# Point defects in crystals that contain hafnium, maximum gap near the Fermi level and distance to the site's neighbours

Calculated maximum gap near the Fermi level and distance to the site's neighbours for 7 point defects in crystals that contain hafnium (PBEsol, the unnamed code).

| crystal | crystal structure | defect | max. gap near the Fermi level (eV) | mean distance to neighbours (Å) |
|---|---|---|---|---|
| HfTiO4 | F-43m | Ga-doped, cell of 24 atoms | 4.198 | 1.831 |
| Na2HfZnO4 | C2/m | 25% La | 2.932 | 2.347 |
| Hf2CN4 | P-3m1 | Sn-doped, cell of 28 atoms | 1.609 | 2.092 |
| HfSi7C8 | Pm | 6.25% N | 1.498 | 1.942 |
| HfSiC2 | P3m1 | N-doped, cell of 36 atoms | 0.862 | 2.063 |
| Zr2HfSe6 | – | As-doped, sheet, cell of 36 atoms | 0.217 | 2.625 |
| Hf3TiSe8 | – | Sb-doped, sheet, cell of 36 atoms | 0.212 | 2.884 |

Where the maximum gap near the Fermi level is larger, the distance to the site's neighbours tends to be smaller. Compare Na2HfZnO4 with 25% La with HfSi7C8 with 6.25% N: Na2HfZnO4 with 25% La has the larger maximum gap near the Fermi level (2.932 eV against 1.498 eV) but the larger distance to the site's neighbours (2.347 Å against 1.942 Å).